# Calculated band gap, lattice parameter a and density of crystals of space group Pm-3m that contain oxygen

Here we have calculated the band gap, lattice parameter a and density for 11 crystals of space group Pm-3m that contain oxygen, using PBE+D3(BJ) as the method and CP2K as the program, and collected the results in a table. The mean atomic mass is listed only for comparison, since it can be found from the formula without any calculation.

```json
[
  {"crystal": "Mg4SO3", "mean atomic mass (u)": 22.2, "band gap (eV)": 3.7, "a (Å)": 4.553, "density (g/cm³)": 3.1},
  {"crystal": "Mg3ZnO4", "mean atomic mass (u)": 25.3, "band gap (eV)": 2.2, "a (Å)": 4.257, "density (g/cm³)": 4.4},
  {"crystal": "K8SeO3", "mean atomic mass (u)": 36.6, "band gap (eV)": 1.6, "a (Å)": 6.712, "density (g/cm³)": 2.4},
  {"crystal": "K3BrO", "mean atomic mass (u)": 42.6, "band gap (eV)": 0.9, "a (Å)": 5.184, "density (g/cm³)": 2.5},
  {"crystal": "K3IO", "mean atomic mass (u)": 52.0, "band gap (eV)": 1.1, "a (Å)": 5.278, "density (g/cm³)": 2.9},
  {"crystal": "SrCd3O4", "mean atomic mass (u)": 61.1, "band gap (eV)": 0.0, "a (Å)": 4.865, "density (g/cm³)": 7.1},
  {"crystal": "K3AuO", "mean atomic mass (u)": 66.1, "band gap (eV)": 0.5, "a (Å)": 5.214, "density (g/cm³)": 3.9},
  {"crystal": "Ca3PbO", "mean atomic mass (u)": 68.7, "band gap (eV)": 0.0, "a (Å)": 4.840, "density (g/cm³)": 5.0},
  {"crystal": "Sr3SnO", "mean atomic mass (u)": 79.5, "band gap (eV)": 0.0, "a (Å)": 5.125, "density (g/cm³)": 4.9},
  {"crystal": "Sr3PbO", "mean atomic mass (u)": 97.2, "band gap (eV)": 0.0, "a (Å)": 5.182, "density (g/cm³)": 5.8},
  {"crystal": "Ba3PbO", "mean atomic mass (u)": 127.0, "band gap (eV)": 0.0, "a (Å)": 5.530, "density (g/cm³)": 6.2}
]
```

It can also help to split the table into groups. The 3 crystals that contain lead have a mean band gap of 0.0 eV, while the rest have a mean of 1.2 eV. As a rule of thumb for this table, a larger band gap mostly comes with a lower mean atomic mass, even if not every pair of crystals follows it. Not every pair follows the trend, however. K3IO has a larger band gap than K3BrO, with 1.1 eV compared with 0.9 eV, but its mean atomic mass of 52.0 u is higher than the 42.6 u of K3BrO.